### Crystals of space group P4/mmm: density, formation energy, Fermi velocity and mean nearest-neighbour distance

We calculated the density, formation energy, Fermi velocity and mean nearest-neighbour distance for 9 crystals of space group P4/mmm using r2SCAN-L in VASP 6.6.1, and the results are gathered in the table.

| crystal | density (g/cm³) | formation energy (eV/atom) | mean Fermi velocity (×10⁵ m/s) | mean nearest-neighbour distance (Å) |
|---|---|---|---|---|
| Ti2InW | 9.339 | -0.1800 | 3.4 | 2.7872 |
| Ti2AlW | 7.904 | -0.2946 | 3.9 | 2.7408 |
| Ti2CuW | 9.296 | -0.0495 | 3.2 | 2.7063 |
| Ti2NiW | 9.465 | -0.1918 | 3.3 | 2.6733 |
| VGa | 7.261 | -0.1977 | 3.9 | 2.6368 |
| FeCu | 8.363 | 0.1487 | 4.0 | 2.5236 |
| SrAgO2 | 6.305 | -1.6569 | 7.9 | 2.2565 |
| SrCuO2 | 5.715 | -1.8978 | 6.5 | 2.1266 |
| CaCuO2 | 4.798 | -1.9660 | 6.5 | 2.0675 |

At 9.465 g/cm³, Ti2NiW tops the table in density, while CaCuO2 sits at the bottom with 4.798 g/cm³. Crystals with a higher density tend to have a lower Fermi velocity, though the trend has exceptions. FeCu runs against this trend. Its density is higher than that of VGa (8.363 g/cm³ against 7.261 g/cm³), yet its Fermi velocity is higher (4.0 ×10⁵ m/s against 3.9 ×10⁵ m/s). Averaged over the 3 crystals that contain oxygen, the density is 5.606 g/cm³, compared with 8.605 g/cm³ for the rest.